Listed below are the maximum shift of a host atom and maximum gap near the Fermi level of 7 point defects in crystals that contain aluminium, each of them calculated at the PBEsol level with VASP.

| crystal | crystal structure | defect | max. shift of a host atom (Å) | max. gap near the Fermi level (eV) |
|---|---|---|---|---|
| Sc2AlGaS6 | R3 | Ga-on-Sc antisite (site 1 of 2), cell of 30 atoms | 0.08 | 1.3 |
| AlGa2InO6 | Cm | Ga vacancy (4-fold site), cell of 29 atoms | 0.32 | 2.0 |
| Al4Ga2As5P | P3m1 | As-on-Ga antisite (site 1 of 2), cell of 36 atoms | 0.20 | 0.3 |
| Al2GaInP4 | P3m1 | Li interstitial, cell of 33 atoms | 0.11 | 1.3 |
| AlN | P6_3/mmc | H interstitial, cell of 49 atoms | 0.09 | 1.9 |
| AlInO3 | P6_3/mmc | Al-on-In antisite, cell of 30 atoms | 0.19 | 2.2 |
| AlGa3As2P2 | P3m1 | Al interstitial, cell of 33 atoms | 2.53 | 0.8 |

Within this set, the Al-on-In antisite in AlInO3 has the largest maximum gap near the Fermi level, at 2.2 eV, whereas the As-on-Ga antisite in Al4Ga2As5P has the smallest maximum gap near the Fermi level, at 0.3 eV. No clear relation between the maximum shift of a host atom and the maximum gap near the Fermi level emerges from these results.